# Calculated volume per atom and density of crystals that contain phosphorus

Using the unnamed code at the PBE level, the volume per atom and density were worked out for 13 crystals that contain phosphorus, as the table shows.

| crystal | structure | volume per atom (Å³) | density (g/cm³) |
|---|---|---|---|
| PN | P6_3/mmc | 16.9 | 2.2 |
| ScBSbP3 | Cmmm | 23.5 | 3.2 |
| Al3BP4 | Pmn2_1 | 18.3 | 2.4 |
| Ga2P3 | Pm-3m | 21.5 | 3.6 |
| ScB2P3 | Cmc2_1 | 15.0 | 2.9 |
| LaRuPO | P4/nmm | 17.6 | 6.8 |
| CsP2 | Pccm | 36.7 | 2.9 |
| Ga3P2 | R-3c | 20.4 | 4.4 |
| GaSiP | P4/nmm | 16.9 | 4.2 |
| PN | Pmc2_1 | 20.3 | 1.8 |
| LiIrP4 | F-43m | 14.5 | 6.2 |
| SnP2 | Pnnm | 22.4 | 4.5 |
| VBe2P3 | P-3m1 | 12.8 | 3.5 |

- In this table, the volume per atom and the density showed no clear relation to each other.
- Density was worked out as mean atomic mass divided by volume per atom. The factor 1.6605 turned a result in u per Å³ into g/cm³.
- Ga3P2 and PN (Pmc2_1) matched closely in volume per atom, with 20.4 Å³ and 20.3 Å³, while their densities of 4.4 g/cm³ and 1.8 g/cm³ were clearly apart.
- At one end of the range was CsP2, with a volume per atom of 36.7 Å³. At the other was VBe2P3, with 12.8 Å³.